# Table of minimum direct gaps for crystals of space group R-3m that contain oxygen

We calculated minimum direct gaps for 8 crystals of space group R-3m that contain oxygen. The method was PBE. The program was ABINIT 10.8.3. The results are listed below. Before these calculations, all structures had been relaxed with PBEsol. The mean atomic mass is derived from the formula, not from the calculations.

```
crystal	mean atomic mass (u)	minimum direct gap (eV)
Ba3P2O8	46.30	5.39
YOF	41.30	5.07
Pb3P2O8	62.43	3.55
CaZnO2	34.36	3.20
MgZnO2	30.42	3.03
NaRhO2	39.47	1.45
AgAu3O2	121.80	1.13
RbKSn2O3	58.57	1.00
```

The minimum direct gap ranges from 1.00 eV for RbKSn2O3 to 5.39 eV for Ba3P2O8. The mean atomic masses and the minimum direct gaps in this table are not clearly related.